### Calculated band gaps of crystals that contain caesium

Using GPAW with SCAN, I calculated the band gaps of 6 crystals that contain caesium, and these are the values. All structures come from an earlier relaxation with PBE. Unlike the other columns, the mean atomic mass follows directly from the formula.

```
crystal                     mean atomic mass (u)  band gap (eV)
CsKICl (R3m)                                83.6            4.3
CsLiICl (R3m)                               75.5            4.1
Cs6Cl4O (R-3c)                              86.8            2.3
CsI3 (Pnma)                                128.4            2.1
CsPbBr3 (cubic perovskite)                 116.0            2.0
CsMn2P2 (I4/mmm)                            60.9            0.0
```

The largest band gap I found is that of CsKICl (4.3 eV). The smallest band gap is that of CsMn2P2 (0.0 eV). I find no clear link between the band gap and the mean atomic mass in this set. Split by whether they contain chlorine, the crystals give mean band gaps of 3.6 eV (the 3 that do) and 1.4 eV (the rest).